### Bulk modulus and elastic constant C33 across crystals that contain gallium, computed values

Each of the 10 crystals that contain gallium in the table was calculated with PBE in VASP, and the columns give the bulk modulus and elastic constant C33 that came out.

```
crystal,bulk modulus (GPa),C33 (GPa)
GaIn2P3 (P3m1),63,129.38
Ga2O3 (P-3m1),51,6.91
Sc2GaInN4 (P-42m),139,178.17
ScGa2N3 (P6_3mc),153,264.02
Al4GaAs5 (R3m),66,134.37
Sc2GaN3 (P-3m1),200,408.22
Al2GaAs2N (P3m1),81,181.58
ScAlGaN3 (I4mm),206,334.92
GaNi3Hg2 (P4/mmm),126,144.48
AlGa4As5 (R3m),62,131.00
```

If you compare two crystals from the table, the one with the higher elastic constant C33 usually also has the higher bulk modulus. The tendency does not hold for Sc2GaN3 and ScAlGaN3. The elastic constant C33 of Sc2GaN3 is higher, 408.22 GPa compared with 334.92 GPa, but its bulk modulus, 200 GPa, is lower than that of ScAlGaN3, 206 GPa. The 4 crystals that contain scandium have a mean elastic constant C33 of 296.33 GPa, the others one of 121.29 GPa.